Calculations with r2SCAN+D3(BJ) in GPAW supply the effective electron mass, effective hole mass, mean nearest-neighbour distance and density of the 8 crystals of two elements shown below.

```
crystal     structure  electron mass (mₑ)  hole mass (mₑ)  mean nearest-neighbour distance (Å)  density (g/cm³)
TeI2           rutile                0.56           0.859                               2.9859             4.30
BeBr2            Ibam                0.55           2.459                               2.1924             3.53
BaO            P4/nmm                0.70           1.719                               2.5967             6.24
AlTe             C2/m                0.45           0.547                               2.6032             4.08
Mg2Si    antifluorite                0.25           0.264                               2.7288             2.04
GaN       zinc blende                0.17           0.369                               1.9610             5.99
BN        zinc blende                0.37           0.503                               1.5591             3.53
CdI2           P6_3mc                0.47           0.749                               2.9990             5.59
```

In general, a larger effective hole mass is accompanied by a larger effective electron mass, though the relation is not strict. The tendency does not hold for BeBr2 and TeI2. With an effective hole mass of 2.459 mₑ, BeBr2 lies above TeI2 at 0.859 mₑ, yet the effective electron mass of BeBr2 is smaller, with 0.55 mₑ against 0.56 mₑ.